We ran PW91 calculations in SIESTA for 6 crystals that contain fluorine, and the table shows the resulting band gaps. The structures used here were relaxed beforehand with r2SCAN. The mean atomic mass is not a calculated result. It follows directly from the formula. Not all of these crystals are necessarily makeable, and calculations like these cannot settle that. Some exist only on paper.

<table>
<tr><th>crystal</th><th>mean atomic mass (u)</th><th>band gap (eV)</th></tr>
<tr><td>MgAl2N2F2 (F-43m)</td><td>21</td><td>1.04</td></tr>
<tr><td>MgSc2N2F2 (F-43m)</td><td>26</td><td>2.20</td></tr>
<tr><td>KNaNiF4 (I4mm)</td><td>28</td><td>1.77</td></tr>
<tr><td>MgGa2N2F2 (F-43m)</td><td>33</td><td>0.30</td></tr>
<tr><td>MgIn2N2F2 (F-43m)</td><td>46</td><td>0.00</td></tr>
<tr><td>LuF3 (P-3m1)</td><td>58</td><td>6.97</td></tr>
</table>

The largest band gap in this set belongs to LuF3 (6.97 eV). The smallest belongs to MgIn2N2F2 (0.00 eV). For these crystals, mean atomic mass and band gap vary largely independently of each other. In the series MgAl2N2F2 1.04 eV, MgGa2N2F2 0.30 eV, MgIn2N2F2 0.00 eV, only one element changes, moving down its group, and the band gap falls at each step.